The table lists the maximum gap near the Fermi level and maximum atomic spin moment of 10 point defects in crystals that contain oxygen, all calculated with AM05 in VASP. A prior relaxation with PBE supplies the crystal structures for these calculations.

```
crystal    crystal structure                                      defect  max. gap near the Fermi level (eV)  max. spin moment of an atom (μB)
YTaO4                   P2/c                Ta vacancy, cell of 23 atoms                               3.172                             0.907
GaIn3O6                   R3  In vacancy (site 2 of 3), cell of 39 atoms                               0.912                             0.425
ScInO3                   R32                Sc vacancy, cell of 39 atoms                               2.701                             0.380
BeSO4                    I-4                Be vacancy, cell of 29 atoms                               6.298                             0.280
MgTiB2O6                 R-3                  In-doped, cell of 40 atoms                               2.665                             0.268
ZnO                 wurtzite                   N-doped, cell of 36 atoms                               0.580                             0.259
InCuO2                  R-3m                In vacancy, cell of 27 atoms                               0.882                             0.258
Mg2TiGeO6                 R3         Mg-on-Ge antisite, cell of 40 atoms                               3.126                             0.214
Y2Si2O7                 C2/m            Y interstitial, cell of 34 atoms                               3.859                             0.176
Hf2SiGeO8                I-4                  In-doped, cell of 24 atoms                               3.597                             0.084
```

At the top of the range in maximum gap near the Fermi level stands the Be vacancy in BeSO4 with 6.298 eV. At the bottom stands N-doped ZnO with 0.580 eV. We find no clear connection between the maximum atomic spin moment and the maximum gap near the Fermi level among these crystals. The 3 crystals that contain indium have a mean maximum gap near the Fermi level of 1.498 eV, the others one of 3.328 eV.